Effective hole mass and minimum direct gap across crystals that contain tin

Below are 15 crystals that contain tin. For each, effective hole mass and minimum direct gap were computed with GLLB-SC in GPAW 26.7.0. The structures were relaxed beforehand with r2SCAN+D3(BJ).

| crystal | hole mass (mₑ) | minimum direct gap (eV) |
|---|---|---|
| SnS2 (P6_3mc) | 1.608 | 2.68 |
| HfSn2S6 (P-3m1) | 1.192 | 2.75 |
| ZnSn3O4 (I4mm) | 1.010 | 2.91 |
| Sn3Se4S2 (P-1) | 0.993 | 1.82 |
| Sn3Se2S4 (P-1) | 0.896 | 2.20 |
| ZnSn5O6 (Pmm2) | 0.814 | 1.81 |
| SnSeS (C2/m) | 0.766 | 1.95 |
| SnSeS (P3m1) | 0.766 | 2.28 |
| Sn2Se3S (P-3m1) | 0.600 | 1.71 |
| ZrSn3Se4S4 (P-3m1) | 0.599 | 1.78 |
| TiSn3Se4S4 (P-3m1) | 0.570 | 0.92 |
| SnSeS (Pm) | 0.538 | 1.68 |
| ZrSn2Se3S3 (Cm) | 0.464 | 1.44 |
| HgSnSe2 (R3m) | 0.351 | 0.79 |
| HfSn4Se10 (P-3m1) | 0.344 | 1.56 |

The effective hole mass of SnS2 is the largest here, at 1.608 mₑ. That of HfSn4Se10 is the smallest, at 0.344 mₑ. Where the minimum direct gap is larger, the effective hole mass is mostly larger too. Exceptions exist. Take SnSeS (P3m1): its minimum direct gap, 2.28 eV, is larger than that of Sn3Se4S2, 1.82 eV. Yet its effective hole mass, 0.766 mₑ, is smaller than that of Sn3Se4S2, 0.993 mₑ. Here too the tendency fails. The minimum direct gap of ZnSn3O4 (2.91 eV) is larger than that of SnS2 (2.68 eV), but the effective hole mass of ZnSn3O4 (1.010 mₑ) is smaller than that of SnS2 (1.608 mₑ). Split the table. The 11 crystals that contain selenium average 0.626 mₑ in effective hole mass, the remaining ones 1.156 mₑ.